We calculated the density of states near the Fermi level and surface energy of 9 films with (100) faces that contain platinum with PBEsol, using the unnamed plane-wave code. The results are shown in the table below.

| crystal | crystal structure | film | DOS within 0.2 eV of the Fermi level (states/eV per atom) | surface energy (J/m²) |
|---|---|---|---|---|
| Ta8Pt(100) | I4/mmm | 4.8 Å | 1.1 | 3.30 |
| NiPtGe(100) | Pmmn | 9.8 Å | 0.6 | 1.37 |
| YGa3Pt(100) | I-4m2 | 4.1 Å | 0.7 | 1.27 |
| ThPt2Si2(100) | P4/nmm | 4.3 Å | 0.7 | 1.65 |
| Ti2NiPtSi2(100) | Pmn2_1 | 7.4 Å | 0.8 | 2.67 |
| PdPtSn8(100) | C222 | 9.6 Å | 0.4 | 0.89 |
| PtRu3(100) | Imm2 | 6.8 Å | 1.3 | 3.30 |
| PdPtW(100) | Imm2 | 6.9 Å | 0.8 | 2.85 |
| NiPtMo(100) | Imm2 | 6.7 Å | 1.1 | 2.93 |

As a rule, crystals with a higher density of states near the Fermi level also have a higher surface energy, though the rule does not hold in every case. YGa3Pt(100) does not follow this pattern. Its density of states near the Fermi level of 0.7 states/eV per atom is higher than the 0.6 states/eV per atom of NiPtGe(100), yet its surface energy, 1.27 J/m², is lower than that of NiPtGe(100) (1.37 J/m²).